The following bulk modulus, mean nearest-neighbour distance and formation energy values were obtained from UPET 0.3.1 calculations with PET-MAD-S 1.6. The set comprised 12 crystals of three elements.

```
crystal           bulk modulus (GPa)  mean nearest-neighbour distance (Å)  formation energy (eV/atom)
B5As3N2 (Imm2)                 193.6                                 1.76                     -0.0357
Sc5GaN6 (Cm)                   151.5                                 2.07                     -1.8010
Sc3Al2N5 (Immm)                216.4                                 2.10                     -1.8602
Al4SiC2 (R3m)                  103.0                                 2.11                      0.1258
HfMo3N4 (P-6m2)                267.8                                 2.17                     -0.6730
Cd6TeS5 (C2)                    55.5                                 2.57                     -0.7698
Mg4Te3S (Cm)                    39.1                                 2.63                     -1.1924
AlCuAg2 (Pmm2)                 108.0                                 2.71                     -0.0214
Hg5Te4Se (I-4)                  39.6                                 2.77                     -0.2169
AgAuSn (R3m)                    74.2                                 2.85                      0.0868
Sc4CuAu3 (Im-3m)                98.9                                 2.91                     -0.7071
TlCdAg2 (Pmm2)                  52.6                                 2.97                      0.0576
```

HfMo3N4 came out with the highest bulk modulus, 267.8 GPa. At the other end, Mg4Te3S gave 39.1 GPa. In most cases, the crystals with the larger mean nearest-neighbour distance showed the lower bulk modulus. Against the tendency, Sc4CuAu3 shows a larger mean nearest-neighbour distance than Mg4Te3S (2.91 Å vs. 2.63 Å), while its bulk modulus is higher (98.9 GPa vs. 39.1 GPa). Sc3Al2N5 and Al4SiC2 had nearly the same mean nearest-neighbour distance (2.10 Å and 2.11 Å) but clearly different bulk modulus: 216.4 GPa against 103.0 GPa. The 4 crystals that contain nitrogen had a mean bulk modulus of 207.3 GPa, the others one of 71.4 GPa.